The change in volume per atom, substitution energy and distance to the site's neighbours of 12 point defects in crystals that contain platinum were calculated with PET-OMat-S by means of UPET 0.3.1. The values are reported in the table below.

\begin{tabular}{lrrrrr}
\hline
crystal & crystal structure & defect & change in volume (\%) & substitution energy (eV) & mean distance to neighbours (Å) \\
\hline
Co2PdPtSi2 & P-4m2 & Zn-doped, cell of 24 atoms & -0.131 & 0.867 & 2.635 \\
ThLaPt4Si4 & Cmmm & Al-doped, cell of 30 atoms & 0.713 & 0.005 & 2.550 \\
Cs2PtI6 & Fm-3m & Al-doped, cell of 36 atoms & -0.088 & -1.300 & 2.803 \\
Fe3Pt & Cu3Au type & Cu-doped, cell of 32 atoms & -1.470 & 0.913 & 2.588 \\
Al3NiPt & P3m1 & Co-doped, cell of 30 atoms & -1.397 & 1.295 & 2.568 \\
MgPd2Pt5 & I4/mmm & Ni-doped, cell of 32 atoms & -0.753 & 0.199 & 2.768 \\
AlPt & P2\_13 & Cu-doped, cell of 32 atoms & -0.309 & 1.380 & 2.647 \\
Mg2TaPt3 & P4/mmm & Zn-doped, cell of 24 atoms & -0.772 & 0.419 & 2.808 \\
Pt2WMo & Pmm2 & Mn-doped, cell of 32 atoms & -0.598 & 0.173 & 2.777 \\
PtMo3 & Pm-3n & V-doped, cell of 32 atoms & -0.416 & -0.366 & 2.894 \\
TiPt6Si2 & P-6 & As-doped, cell of 27 atoms & 1.162 & 1.336 & 2.704 \\
Pd2Pt3 & C2/m & Li-doped, cell of 30 atoms & -0.670 & -1.355 & 2.755 \\
\hline
\end{tabular}

At one end of the range lies As-doped TiPt6Si2, with a change in volume per atom of 1.162 %, and at the other end lies Cu-doped Fe3Pt, with a change in volume per atom of -1.470 %. The values of the substitution energy are scattered without apparent order when they are set against the change in volume per atom. Of the crystals listed, 3 contain silicon. Their mean change in volume per atom is 0.581 %, against -0.719 % for the others.